**Films that contain gallium compared by ionisation energy, band gap and electron affinity**

The table lists 10 films that contain gallium with their ionisation energy, band gap and electron affinity. We calculate all values with SCAN in VASP 6.6.1. The geometries are those relaxed with PBEsol, not with the method used for the values.

| crystal | crystal structure | film | ionisation energy (eV) | band gap (eV) | electron affinity (eV) |
|---|---|---|---|---|---|
| AlGa2In2As5(010) | Cm | 6.2 Å | 5.3 | 0.6 | 4.700 |
| La3Ga3Se2O7(100) | – | 8 Å, Se at the surface | 6.2 | 1.5 | 4.690 |
| Al2GaInP4(11-20) | P3m1 | 5.9 Å | 5.9 | 1.4 | 4.498 |
| Al2Ga2InP5(100) | Imm2 | 7.8 Å | 5.6 | 1.4 | 4.209 |
| Ga3AsP2(100) | I-4m2 | 7.8 Å | 5.4 | 1.3 | 4.094 |
| Ga3Sb2As(100) | I-4m2 | 4.2 Å | 4.9 | 0.8 | 4.071 |
| GaCuTe2(110) | – | 8 Å, Te at the surface | 4.8 | 0.9 | 3.908 |
| GaInAs2(11-20) | R3m | 8.3 Å | 5.1 | 1.2 | 3.882 |
| Sc2AlGaN4(110) | P4/mmm | 10.8 Å | 3.9 | 0.7 | 3.174 |
| LaGaO3(100) | – | 8 Å, O at the surface | 6.3 | 3.1 | 3.129 |

Sc2AlGaN4(110) shows the lowest ionisation energy, 3.9 eV. LaGaO3(100) shows the highest, 6.3 eV. As a rule, a higher ionisation energy comes with a larger band gap. The rule is a tendency, not a law. An exception is AlGa2In2As5(010) against GaCuTe2(110). Its ionisation energy is higher (5.3 eV against 4.8 eV), yet its band gap is smaller (0.6 eV against 0.9 eV).